## Overview of minimum optical phonon frequency and transverse speed of sound in crystals with the cubic Laves structure

For 16 crystals with the cubic Laves structure, the minimum optical phonon frequency and transverse speed of sound were calculated with PBE in VASP 6.6.1. The results are given below.

| crystal | min. optical phonon at Γ (cm⁻¹) | transverse speed of sound (km/s) |
|---|---|---|
| KPb2 | 27.7 | 1.0 |
| InPt2 | -65.4 | 1.4 |
| CaPt2 | 68.1 | 2.2 |
| CaPd2 | 64.4 | 2.3 |
| MgW2 | 91.1 | 2.3 |
| HfZn2 | 88.4 | 2.3 |
| LiPt2 | 40.7 | 2.3 |
| ZrZn2 | 97.6 | 2.7 |
| V2W | 144.8 | 2.9 |
| LuAl2 | 109.3 | 3.1 |
| LaAl2 | 104.8 | 3.1 |
| V2Mo | 177.8 | 3.2 |
| NbZn2 | 90.4 | 3.2 |
| HfAl2 | 113.1 | 3.5 |
| YAl2 | 156.1 | 3.9 |
| ScAl2 | 158.4 | 4.8 |

Ranked by minimum optical phonon frequency, the crystals largely follow the same ranking in transverse speed of sound, but the match is not exact. The tendency does not hold for V2W and NbZn2. Although V2W has a higher minimum optical phonon frequency (144.8 cm⁻¹ against 90.4 cm⁻¹), its transverse speed of sound is lower (2.9 km/s against 3.2 km/s). The largest and smallest values of minimum optical phonon frequency are found for V2Mo (177.8 cm⁻¹) and InPt2 (-65.4 cm⁻¹) respectively. Moving down the group in ScAl2 158.4 cm⁻¹, YAl2 156.1 cm⁻¹, LaAl2 104.8 cm⁻¹, the minimum optical phonon frequency drops steadily. Splitting the table, the 3 crystals that contain platinum give a mean minimum optical phonon frequency of 14.5 cm⁻¹ and the others a mean of 109.5 cm⁻¹. In the phonon frequency table, a negative value stands for an imaginary frequency, which indicates that the structure is unstable as given.